# Crystals of space group P2_1, with computed lattice parameter a, shear modulus and transverse speed of sound

The following values of lattice parameter a, shear modulus and transverse speed of sound were computed for 9 crystals of space group P2_1. All calculations were performed with SevenNet-l3i5 in SevenNet.

```
crystal  a (Å)  shear modulus (GPa)  transverse speed of sound (km/s)
NbAlO4    4.98                   87                             4.171
ZrHf3O8   5.19                   94                             3.271
Cr2AlAs   4.72                   58                             3.058
NiRuSi2   4.59                   62                             2.930
SiGeP2O   5.93                   21                             2.550
CoIrSi2   4.57                   54                             2.288
GaCo2As   4.62                   41                             2.184
FeCoSn2   5.09                   35                             1.967
CoPdGe2   4.74                   23                             1.592
```

As a rule, though not without exceptions, the transverse speed of sound is higher for those crystals whose shear modulus is higher. Exceptions do occur. For GaCo2As, a shear modulus of 41 GPa is found together with a transverse speed of sound of 2.184 km/s, and for SiGeP2O, a shear modulus of 21 GPa together with a transverse speed of sound of 2.550 km/s. Thus GaCo2As has the higher shear modulus, but its transverse speed of sound is lower.